We calculated the band gap and mean nearest-neighbour distance of 8 films that contain tin with r2SCAN, using VASP. The table shows the results.

| crystal | crystal structure | film | band gap (eV) | mean nearest-neighbour distance (Å) |
|---|---|---|---|---|
| Mg2PtSn(0001) | P6_3/mmc | 4.2 Å | 0.000 | 2.72 |
| Mg2Sn(111) | antifluorite | 15.7 Å | 0.455 | 2.89 |
| Sn3TeSe2(100) | Immm | 8.7 Å | 0.619 | 2.81 |
| Sn3TeSeS(11-20) | P3m1 | 8.5 Å | 1.005 | 2.73 |
| MgSnAs2(110) | I-42d | 10.8 Å | 1.071 | 2.58 |
| SnPb4Se3S2(11-20) | R-3m | 8.5 Å | 1.163 | 2.76 |
| HfSnS4(110) | Imma | 7.7 Å | 1.198 | 2.44 |
| HfSnO4(010) | P2_1/c | 4.8 Å | 2.935 | 1.97 |

The mean nearest-neighbour distance ranges from 1.97 Å for HfSnO4(010) to 2.89 Å for Mg2Sn(111). As a tendency, the mean nearest-neighbour distance decreases as the band gap increases, so crystals with a larger band gap mostly show a smaller mean nearest-neighbour distance. Compared with Mg2PtSn(0001), Sn3TeSe2(100) has a larger band gap (0.619 eV against 0.000 eV) but a larger mean nearest-neighbour distance (2.81 Å against 2.72 Å), which runs against the trend.